### Computed mean nearest-neighbour distance and surface energy of films with (110) faces

The table below lists mean nearest-neighbour distance and surface energy for 19 films with (110) faces. All values were calculated with PET-MAD-S 1.6 in UPET.

| crystal | crystal structure | film | mean nearest-neighbour distance (Å) | surface energy (J/m²) |
|---|---|---|---|---|
| TlI(110) | rock salt | 10.1 Å | 3.34 | 0.2 |
| CuI(110) | zinc blende | 10.5 Å | 2.55 | 0.2 |
| CuBSe2(110) | I-42d | 9.3 Å | 2.11 | 0.3 |
| TiSnS4(110) | Imma | 5.0 Å | 2.35 | 0.4 |
| CuSe(110) | zinc blende | 3.8 Å | 2.27 | 0.5 |
| ZnBeSe2(110) | I-42d | 9.7 Å | 2.25 | 0.5 |
| SiS2(110) | I-42d | 9.7 Å | 2.08 | 0.7 |
| SrF2(110) | fluorite | 10.2 Å | 2.45 | 0.7 |
| TiO2(110) | C2/m | 3.6 Å | 1.81 | 0.7 |
| CdAg(110) | CsCl type | 9.4 Å | 2.90 | 0.8 |
| YPtSb(110) | half-Heusler | 4.6 Å | 2.70 | 1.2 |
| LiAl2Rh(110) | Heusler | 12.7 Å | 2.54 | 1.4 |
| HfO2(110) | I4_1/amd | 5.6 Å | 1.95 | 1.7 |
| WSiGe(110) | I4mm | 6.9 Å | 2.57 | 1.8 |
| AlRu(110) | CsCl type | 6.3 Å | 2.56 | 2.4 |
| Ru(110) | fcc | 9.3 Å | 2.56 | 3.0 |
| Ta2W2Mo(110) | I4mm | 4.6 Å | 2.59 | 3.1 |
| WMo4(110) | I4/m | 14.8 Å | 2.67 | 3.2 |
| VMn(110) | CsCl type | 8.0 Å | 2.41 | 3.5 |

No clear link between the surface energy and the mean nearest-neighbour distance appears in these results. The mean nearest-neighbour distance ranges from 1.81 Å for TiO2(110) to 3.34 Å for TlI(110).